The table below lists the change in volume per atom and distance to the site's neighbours of 11 point defects in crystals that contain carbon, calculated with PET-OMAD-S in UPET 0.3.1.

| crystal | crystal structure | defect | change in volume (%) | mean distance to neighbours (Å) |
|---|---|---|---|---|
| Ti2GeC | P6_3/mmc | 12.5% Al | 0.491 | 2.9067 |
| Zr2Hf3C5 | R-3m | 20% P | 7.613 | 2.6140 |
| ZrMoCS | P-6m2 | 25% P | -0.232 | 2.5220 |
| TaSiC2 | P6_3mc | P-doped, cell of 48 atoms | 0.747 | 2.4139 |
| ZrHf2C2N | P3m1 | 25% Sn, +2.4% biaxial strain in the (0001) plane | 0.703 | 2.3830 |
| Zr2CN | R-3m | 25% B | 1.442 | 2.3286 |
| Si2GeSnC2 | P3m1 | 11.1% Ga | -0.254 | 2.3241 |
| Ta4NbC5 | R-3m | 25% Hf | 2.012 | 2.2777 |
| TaWCN | Pmm2 | 25% Nb | 0.026 | 2.2389 |
| Nb3C2I | P-3m1 | 8.33% W | -0.604 | 2.1036 |
| NbSiC2 | P-4m2 | B-doped, cell of 32 atoms | 0.972 | 2.0738 |

- Of all entries, Ti2GeC with 12.5% Al has the largest distance to the site's neighbours (2.9067 Å) and B-doped NbSiC2 the smallest (2.0738 Å).
- Between distance to the site's neighbours and change in volume per atom, the table shows no evident trend.
- Taking only the 3 crystals that contain niobium, the mean distance to the site's neighbours comes to 2.1517 Å. The remaining crystals give 2.4664 Å.